### Crystals that contain gallium: calculated effective hole mass, volume per atom, density and band gap

The table gives the effective hole mass, volume per atom, density and band gap of 7 crystals that contain gallium, all of which I computed at the LDA level using SIESTA 5.4.2.

```
crystal      structure  hole mass (mₑ)  volume per atom (Å³)  density (g/cm³)  band gap (eV)
YGa5N6           P-3m1             1.0                  10.1            7.145           0.40
Al2GaInO6        P-3m1             1.4                  10.0            5.537           2.78
Ga4In2As3P3         Cm             0.1                  22.8            5.005           0.51
AlGa2BAs4           Pm             0.2                  20.0            4.941           0.65
Ga2CS             P3m1             0.4                  15.6            4.878           1.12
ScGaN2           P-4m2             1.2                  12.6            4.716           2.08
BeAlGaO4        P2_1/m             2.6                  10.5            3.829           3.63
```

- BeAlGaO4 shows the largest band gap in the table, 3.63 eV, while YGa5N6 shows the smallest, 0.40 eV.
- A larger band gap mostly goes along with a larger effective hole mass in this set.
- An exception: AlGa2BAs4 has a larger band gap than YGa5N6 (0.65 eV against 0.40 eV), yet its effective hole mass of 0.2 mₑ is smaller than the 1.0 mₑ of YGa5N6.

Measured band gaps are usually larger than those obtained with LDA.